## Minimum direct gaps of crystals of space group I4/mmm

The table below lists minimum direct gaps for 9 crystals of space group I4/mmm, calculated with LDA in Quantum ESPRESSO. Structural relaxation was done beforehand with PBEsol. Unlike the other columns, the mean atomic mass is taken from the formula rather than calculated.

| crystal | minimum direct gap (eV) | mean atomic mass (u) |
|---|---|---|
| Nb2O5 | 0.975 | 38 |
| Ca2ZnN2 | 1.030 | 35 |
| KAgO | 1.652 | 54 |
| K2HgO2 | 2.161 | 62 |
| Ba4ZrHfTi2O12 | 2.348 | 55 |
| Li2MgTa2O7 | 2.641 | 43 |
| Rb2CaH4 | 2.947 | 31 |
| Mg2ZnO3 | 3.364 | 27 |
| Rb3Ca2Cl7 | 4.796 | 49 |

Rb3Ca2Cl7 has the largest minimum direct gap here, at 4.796 eV, and Nb2O5 the smallest, at 0.975 eV. In this table I see no clear relation between minimum direct gap and mean atomic mass.